Films that contain indium: surface energy and minimum direct gap

For 12 films that contain indium I ran r2SCAN calculations in VASP. The table gives the resulting surface energy and minimum direct gap.

| crystal | crystal structure | film | surface energy (J/m²) | minimum direct gap (eV) |
|---|---|---|---|---|
| InBiS2(010) | P2_1/m | 11.1 Å | 0.3 | 0.8 |
| AlGaInAs3(11-20) | P3m1 | 6.2 Å | 0.7 | 0.9 |
| Al2GaInN4(100) | I-4 | 4.5 Å | 2.5 | 1.1 |
| GaIn2AsP2(010) | Cc | 18.5 Å | 0.7 | 1.3 |
| AlInSbP(11-20) | R3m | 8.6 Å | 0.6 | 1.5 |
| AgInTe2(110) | I-42d | 6.8 Å | 0.3 | 1.5 |
| Al2GaInSbAs3(010) | Cm | 8.3 Å | 0.7 | 1.7 |
| ScAlIn2N4(010) | Cm | 6.8 Å | 1.6 | 1.7 |
| AlIn2P3(010) | Cc | 7.0 Å | 0.7 | 1.9 |
| AlGa2In2P5(11-20) | R3m | 7.9 Å | 0.8 | 1.9 |
| YScInN3(010) | Imm2 | 4.7 Å | 1.0 | 1.9 |
| KInS2(11-20) | R-3m | 7.9 Å | 0.3 | 3.0 |

There is no obvious link between the surface energy and the minimum direct gap in these data. KInS2(11-20) has the largest minimum direct gap in the table, 3.0 eV. InBiS2(010) has the smallest, 0.8 eV.